# A table of crystals of two elements with their density, formation energy and volume per atom

For 11 crystals of two elements, the density, formation energy and volume per atom were calculated with PET-OMat-S, using UPET 0.3.1, and are collected in the table that follows. The mean atomic mass requires no calculation of the kind described above, since it is fixed by the formula.

| crystal | structure | density (g/cm³) | formation energy (eV/atom) | volume per atom (Å³) | mean atomic mass (u) |
|---|---|---|---|---|---|
| Si2Ge | P-3m1 | 3.333 | 0.0198 | 21.39 | 42.93 |
| Al6Ni | R-3m | 3.430 | -0.1271 | 15.26 | 31.51 |
| AlGa | Aem2 | 4.006 | 0.0673 | 20.04 | 48.35 |
| TiC | rock salt | 4.874 | -0.8672 | 10.20 | 29.94 |
| Ge3C | C2/m | 5.506 | 0.4214 | 17.33 | 57.48 |
| Nb2C | CdI2 type | 7.655 | -0.5045 | 14.30 | 65.94 |
| Mg3Pd5 | Pbam | 7.931 | -0.6406 | 15.83 | 75.63 |
| Mo5As4 | I4/m | 8.381 | -0.2544 | 17.16 | 86.60 |
| AlAu | Cmmm | 10.779 | -0.2912 | 17.25 | 111.98 |
| PdBi2 | I4/mmm | 11.298 | -0.1821 | 25.69 | 174.79 |
| WMo2 | P4/mmm | 13.069 | -0.0087 | 15.91 | 125.25 |

- Of the crystals in the table, PdBi2 has the largest volume per atom, at 25.69 Å³, and TiC the smallest, at 10.20 Å³.
- A general tendency may be observed here: the higher the formation energy, the larger, as a rule, the volume per atom.
- One exception is Al6Ni. Its formation energy of -0.1271 eV/atom exceeds the -0.2912 eV/atom of AlAu, while its volume per atom, at 15.26 Å³, is smaller than that of AlAu, at 17.25 Å³.